# Distance to the site's neighbours, change in volume per atom and substitution energy in tantalum-doped crystals that contain oxygen

Below are 14 tantalum-doped crystals that contain oxygen. For each, the distance to the site's neighbours, change in volume per atom and substitution energy are given. The values come from PBEsol calculations in the unnamed code.

```
crystal     crystal structure                                                             defect  mean distance to neighbours (Å)  change in volume (%)  substitution energy (eV)
TiSiO4                     C2                                         Ta-doped, cell of 36 atoms                           1.8471                   0.7                     2.207
Ti2FeCuO6                  R3                                         Ta-doped, cell of 40 atoms                           1.9916                   1.5                     0.388
W3MoO12                    P4                                         Ta-doped, cell of 32 atoms                           1.9228                   3.9                    -0.251
Sr3V2O8                  R-3m                                         Ta-doped, cell of 26 atoms                           1.8369                   3.1                    -0.212
IrO2                 P4_2/mnm                                         Ta-doped, cell of 24 atoms                           1.9776                   1.8                    -5.747
ZrHfSiGeO8                I-4                                         Ta-doped, cell of 48 atoms                           2.1610                  -0.5                     3.511
Ba2Nb5O9               P4/mmm                                         Ta-doped, cell of 32 atoms                           2.0711                  -0.1                    -0.006
ZrTi3O8                    Pm                                         Ta-doped, cell of 24 atoms                           1.9275                   3.1                     1.307
WO3                      Pmmn  Ta-doped, −1% biaxial strain in the (100) plane, cell of 32 atoms                           1.9612                   0.9                    -0.417
Zr3HfO8                 I-42m                                         Ta-doped, cell of 48 atoms                           1.9842                  -0.3                     3.370
Mg3Nb6O11               P-3m1                                         Ta-doped, cell of 40 atoms                           2.1061                   0.0                    -0.013
SrHfO3                   Pnma                                         Ta-doped, cell of 40 atoms                           2.0198                  -0.5                     2.793
ScVO4                I4_1/amd                                         Ta-doped, cell of 36 atoms                           1.8316                   1.9                    -0.432
ZrHfO4                   Pmmn                                         Ta-doped, cell of 48 atoms                           2.0075                  -0.3                     3.425
```

As a rule, the substitution energy is lower where the change in volume per atom is larger. The rule is not strict. Compare Ta-doped ZrTi3O8 and Ta-doped WO3. The change in volume per atom of Ta-doped ZrTi3O8 is larger: 3.1 % against 0.9 %. But its substitution energy is higher: 1.307 eV against -0.417 eV. Of the crystals listed, 4 contain hafnium. Mean substitution energy: 3.275 eV. Mean for the remainder: -0.318 eV. Of all entries, Ta-doped ZrHfSiGeO8 has the highest substitution energy: 3.511 eV. At the other end is Ta-doped IrO2, with -5.747 eV.